This table covers 12 crystals that contain barium. It shows bulk modulus and transverse speed of sound. These were computed with SevenNet-0, using SevenNet. The mean atomic mass does not depend on the method. It follows from the formula.

| crystal | bulk modulus (GPa) | mean atomic mass (u) | transverse speed of sound (km/s) |
|---|---|---|---|
| Ba2LiAlO4 (P4/mmm) | 78.5 | 46.6 | 2.62 |
| K2BaGeO4 (I-4) | 40.7 | 44.0 | 1.76 |
| BaSrPb2HF7 (Amm2) | 53.5 | 64.4 | 1.89 |
| BaSrIrO4 (I4mm) | 108.5 | 68.7 | 2.20 |
| BaPdS2 (Imma) | 56.6 | 77.0 | 1.81 |
| BaSe (rock salt) | 40.5 | 108.2 | 2.02 |
| BaSrHfTiO6 (Cm) | 127.2 | 54.7 | 3.41 |
| BaSr2PbHF7 (Pm) | 50.7 | 54.5 | 2.17 |
| Ba2ZrHfSO5 (Imma) | 140.2 | 65.6 | 3.35 |
| BaCaZr2O6 (Fm-3m) | 155.7 | 45.6 | 4.13 |
| BaSrO4 (Amm2) | 49.2 | 48.2 | 1.64 |
| Ba4Hf2TiNbO12 (I4/mmm) | 153.3 | 62.0 | 3.46 |

As a rule, a higher transverse speed of sound comes with a higher bulk modulus. The rule is not strict. BaSe and BaPdS2 are one exception. The transverse speed of sound of BaSe is higher (2.02 km/s against 1.81 km/s). But its bulk modulus is lower (40.5 GPa against 56.6 GPa).

Split the table in two. The 3 crystals that contain hafnium have a mean transverse speed of sound of 3.41 km/s. The rest have a mean of 2.25 km/s. BaCaZr2O6 has the highest transverse speed of sound, at 4.13 km/s. BaSrO4 has the lowest, at 1.64 km/s. Compare BaSrIrO4 and BaSr2PbHF7. The transverse speed of sound is almost equal (2.20 km/s, 2.17 km/s). The bulk modulus is not (108.5 GPa, 50.7 GPa).